The following table holds results for 19 crystals of three elements, namely their density and maximum zone-centre phonon frequency without LO shift. These were computed with SevenNet-0 in SevenNet.

| crystal | structure | density (g/cm³) | max. phonon at Γ, no LO shift (cm⁻¹) |
|---|---|---|---|
| Cs3FeF6 | Fm-3m | 4.2 | 484.17 |
| Mg4CdO5 | Immm | 4.6 | 583.29 |
| TaNb3S8 | P2/m | 4.7 | 423.36 |
| ZrAl8Co4 | I4/mmm | 5.0 | 373.16 |
| AlIn4As5 | I-4 | 5.1 | 286.02 |
| SiSnC2 | P-4m2 | 5.4 | 743.90 |
| Al2NiCu | P3m1 | 5.4 | 385.13 |
| Ti2Sb2O7 | Fd-3m | 5.6 | 691.66 |
| AlInO3 | R32 | 5.8 | 639.18 |
| CaCu2Sn2 | Cmcm | 6.2 | 208.64 |
| ZnSn3Te4 | Pm-3m | 6.3 | 77.26 |
| Hg2SnF6 | P-31m | 6.6 | 293.11 |
| EuPbTe2 | R-3m | 7.2 | 108.21 |
| YbPbTe2 | R-3m | 7.8 | 110.11 |
| NbW2Si6 | Fmmm | 8.2 | 339.70 |
| MnFeCo6 | P4/mmm | 8.8 | 220.70 |
| FeCoNi | P3m1 | 9.0 | 252.23 |
| LuHgSn | half-Heusler | 10.2 | 121.10 |
| CuAu3Sn4 | Pmma | 10.3 | 148.43 |

Across most of the table, the crystals with a higher density are the ones with a lower maximum zone-centre phonon frequency without LO shift. ZnSn3Te4 and FeCoNi are one counterexample. The density of FeCoNi (9.0 g/cm³) is higher than that of ZnSn3Te4 (6.3 g/cm³), but the maximum zone-centre phonon frequency without LO shift of FeCoNi (252.23 cm⁻¹) is higher than that of ZnSn3Te4 (77.26 cm⁻¹). Among the crystals, 3 contain oxygen. Their mean maximum zone-centre phonon frequency without LO shift is 638.04 cm⁻¹, compared with 285.95 cm⁻¹ for the remaining ones. The maximum zone-centre phonon frequency without LO shift ranges from 77.26 cm⁻¹ for ZnSn3Te4 to 743.90 cm⁻¹ for SiSnC2.